Formation energy, mean nearest-neighbour distance and density of crystals of space group P-6m2

We calculate the formation energy, mean nearest-neighbour distance and density of 7 crystals of space group P-6m2 with MACE-MPA-0 in MACE and collect the values in the table below. Unlike the other columns, the mean atomic mass follows directly from the formula.

| crystal | formation energy (eV/atom) | mean nearest-neighbour distance (Å) | mean atomic mass (u) | density (g/cm³) |
|---|---|---|---|---|
| Sc2GaN3 | −1.2982 | 2.103 | 34 | 4.4 |
| ScAlCu2O4 | −2.2912 | 1.902 | 33 | 4.7 |
| MgIn2SiO6 | −2.0645 | 1.929 | 38 | 5.3 |
| MgIn2GeO6 | −1.8352 | 1.989 | 42 | 5.7 |
| MgIn2SnO6 | −1.8112 | 2.065 | 47 | 5.9 |
| ScNi6AsP3 | −0.6152 | 2.320 | 51 | 6.9 |
| TiW2N3 | −0.7045 | 2.153 | 76 | 12.8 |

- Of all entries, TiW2N3 reaches the highest density (12.8 g/cm³), while Sc2GaN3 stays at the lowest (4.4 g/cm³).
- The table shows a tendency for the density to increase with the mean atomic mass.
- Compare Sc2GaN3 with ScAlCu2O4: Sc2GaN3 has the higher mean atomic mass (34 u versus 33 u) but the lower density (4.4 g/cm³ versus 4.7 g/cm³).
- Sc2GaN3 has heavier atoms than ScAlCu2O4, yet it is less dense. The reason is the larger volume per atom of Sc2GaN3, 12.8 Å³ compared with 11.7 Å³, and density is mass per volume.